The following table gives the formation energy, density and mean nearest-neighbour distance of 9 crystals that contain molybdenum, as calculated in GPAW with PBEsol.

```
crystal             formation energy (eV/atom)  density (g/cm³)  mean nearest-neighbour distance (Å)
TaNbMoSi6 (P222_1)                       -0.59             7.09                                 2.55
V3Mo (P4/mmm)                            -0.06             7.61                                 2.60
WMoSi4 (P2)                              -0.47             8.15                                 2.56
NbMoCN (R3m)                             -0.55             8.46                                 2.13
Al2RuMo5 (P-4m2)                         -0.22             8.96                                 2.51
NbMo (P2/m)                              -0.07             9.63                                 2.70
TaMo3N4 (P-3m1)                          -0.73            10.90                                 2.16
WMo7 (P2/m)                               0.00            11.56                                 2.71
TaMoN2 (P6_3/mmc)                        -0.85            12.42                                 2.17
```

The largest mean nearest-neighbour distance in the table belongs to WMo7 (2.71 Å), and the smallest belongs to NbMoCN (2.13 Å). In most cases, a higher formation energy goes together with a larger mean nearest-neighbour distance. Compare NbMoCN and TaMoN2: the formation energy is higher for NbMoCN (-0.55 eV/atom as opposed to -0.85 eV/atom), yet the mean nearest-neighbour distance of NbMoCN is smaller, at 2.13 Å against 2.17 Å.